Calculated Debye temperature, minimum optical phonon frequency, maximum zone-centre phonon frequency without LO shift and Young's modulus of crystals that contain tantalum

For 10 crystals that contain tantalum, the table lists the Debye temperature, minimum optical phonon frequency, maximum zone-centre phonon frequency without LO shift and Young's modulus as computed with MACE-MPA-0. I ran all calculations in MACE 0.3.16.

```
crystal     structure  elastic Debye temperature (K)  min. optical phonon at Γ (cm⁻¹)  max. phonon at Γ, no LO shift (cm⁻¹)  Young's modulus (GPa)
Ta2NbMoC4        C2/m                            608                           -38.85                                   650                 477.42
Hf3Ta5N8         Amm2                            495                            90.27                                   634                 415.61
KBa2Ta3O9       P-3m1                            449                            93.40                                   630                 216.80
TaAl5CuW       P4/mmm                            414                            86.93                                   328                 192.54
Ta4NbCr3C4         Pm                            410                            71.00                                   638                 243.81
TaFe3           Fm-3m                            371                           175.71                                   228                 201.98
Ta3VC2       P6_3/mmc                            354                            26.37                                   647                 218.39
Ta2InCuO6         R32                            336                            19.39                                   811                 121.85
TaNbN            P3m1                            319                           111.55                                   529                 167.90
TiTaGe2          Pmm2                            286                            65.93                                   231                 121.70
```

Of all entries, Ta2NbMoC4 has the highest Young's modulus (477.42 GPa) and TiTaGe2 the lowest (121.70 GPa). In general, the Debye temperature is higher where the Young's modulus is higher, although the trend is not strict. Compare Ta3VC2 and TaAl5CuW. The Young's modulus of Ta3VC2 is higher (218.39 GPa against 192.54 GPa), but its Debye temperature is lower (354 K against 414 K), contrary to the tendency. I find a mean Young's modulus of 313.21 GPa for the 3 crystals that contain carbon, and of 205.48 GPa for all others. Where a phonon frequency in this table is negative, it represents an imaginary mode. I take this as evidence that the structure is not stable in this form. Whether all of these crystals can actually be made is not addressed by the calculations, and some of them exist only on paper.